### Crystals that contain tungsten and their computed Poisson's ratio and elastic constant C12

Here we have 8 crystals that contain tungsten. Their Poisson's ratio and elastic constant C12 were computed with PET-MAD-S 1.6, using UPET 0.3.1.

```
crystal    structure  Poisson's ratio  C12 (GPa)
ZrWN2            P-6           0.2724        201
ZrWN          P4/nmm           0.3239        196
IrW7            Pm-3           0.2929        147
NbWSiC          P3m1           0.2567        144
NbW3          P4/mmm           0.2815        134
TaNb2AlW4     P4/mmm           0.3176        134
TiRu2W        P4/mmm           0.3135         99
Na2TiWO6      P4/mmm           0.2563         76
```

At one end of the Poisson's ratio range we find ZrWN with 0.3239, and at the other end Na2TiWO6 with 0.2563. For these crystals, the Poisson's ratio does not follow the elastic constant C12 in any consistent way.